Density, mean nearest-neighbour distance and formation energy of crystals that contain cerium

Here are the calculated density, mean nearest-neighbour distance and formation energy of 18 crystals that contain cerium. Method: PET-OMat-S, run in UPET. Mean atomic masses come from the formulas, not from the calculations.

| crystal | density (g/cm³) | mean nearest-neighbour distance (Å) | formation energy (eV/atom) | mean atomic mass (u) |
|---|---|---|---|---|
| Ba2CeCrS6 (P4/mmm) | 4.181 | 2.64 | -1.4044 | 65.9 |
| Ce2Br3Cl3 (Pm) | 4.449 | 2.98 | -2.2373 | 78.3 |
| CeB3C3 (R3m) | 5.080 | 1.68 | -0.1410 | 29.8 |
| CeFe4P12 (Im-3) | 5.174 | 2.28 | -0.6634 | 43.2 |
| CeB2C2 (P4/mbm) | 5.693 | 1.78 | -0.4945 | 37.2 |
| CeZnCuP2 (P3m1) | 5.909 | 2.51 | -0.7525 | 66.2 |
| CeY (R-3m) | 6.145 | 3.51 | 0.0892 | 114.5 |
| LaCeFe2Si2 (P4mm) | 6.433 | 2.54 | -0.5913 | 74.5 |
| Ce3Al (P6_3/mmc) | 7.175 | 3.09 | -0.1550 | 111.8 |
| CeFeNiSi (Cmcm) | 7.252 | 2.47 | -0.5697 | 70.7 |
| CeGa2Ni2 (I4/mmm) | 7.741 | 2.55 | -0.4949 | 79.4 |
| CeZrNi4 (F-43m) | 8.713 | 2.64 | -0.3481 | 77.7 |
| CePdBi (half-Heusler) | 9.361 | 2.97 | -0.8248 | 151.8 |
| CePt2Si2 (P4/nmm) | 10.944 | 2.60 | -1.0947 | 117.3 |
| CeIr2Si2 (I4/mmm) | 11.311 | 2.57 | -1.0448 | 116.1 |
| CeGa2Ir2 (I4/mmm) | 11.923 | 2.65 | -0.6625 | 132.8 |
| CePt (CsCl type) | 12.200 | 3.09 | -0.9558 | 167.6 |
| LaCeOs4 (F-43m) | 15.153 | 2.88 | -0.1467 | 173.3 |

A higher mean atomic mass tends to go with a larger mean nearest-neighbour distance. Compare CePt2Si2 and Ce2Br3Cl3. CePt2Si2 has a higher mean atomic mass (117.3 u, against 78.3 u for Ce2Br3Cl3), but a smaller mean nearest-neighbour distance (2.60 Å, against 2.98 Å). LaCeOs4 and CeY are also an exception. LaCeOs4 has the higher mean atomic mass (173.3 u against 114.5 u), but its mean nearest-neighbour distance is smaller: 2.88 Å against 3.51 Å. The mean nearest-neighbour distance is largest for CeY, with 3.51 Å, and smallest for CeB3C3, with 1.68 Å.